# Crystals of space group Pm: minimum direct gaps

Calculated with HSEsol in the unnamed code, the minimum direct gaps of 9 crystals of space group Pm are collected in the table below. Structures used here come from an earlier relaxation with PBEsol. The mean atomic mass is not a calculated result but follows from the formula.

| crystal | mean atomic mass (u) | minimum direct gap (eV) |
|---|---|---|
| SiGe5N8 | 35.95 | 3.98 |
| Ba2SrTi3O9 | 43.32 | 3.85 |
| Ta3VO10 | 53.84 | 3.10 |
| Sc4AlGaIn4N10 | 43.79 | 2.95 |
| Y4AlGaIn4N10 | 52.58 | 2.68 |
| Lu4AlGaIn4N10 | 69.80 | 2.59 |
| Ta3VS10 | 65.31 | 1.69 |
| Hg2Pb2TeSe3 | 147.51 | 1.23 |
| Mg2Hg2TeSe3 | 101.79 | 0.91 |

Among these crystals, SiGe5N8 has the largest minimum direct gap, at 3.98 eV, while Mg2Hg2TeSe3 has the smallest, at 0.91 eV. Crystals with a larger minimum direct gap mostly have a lower mean atomic mass. The tendency does not hold for Ta3VO10 and Sc4AlGaIn4N10. Of the two, Ta3VO10 has the larger minimum direct gap (3.10 eV against 2.95 eV), while its mean atomic mass is higher: 53.84 u against 43.79 u.

These results do not show whether each crystal can be made. Some are known only on paper.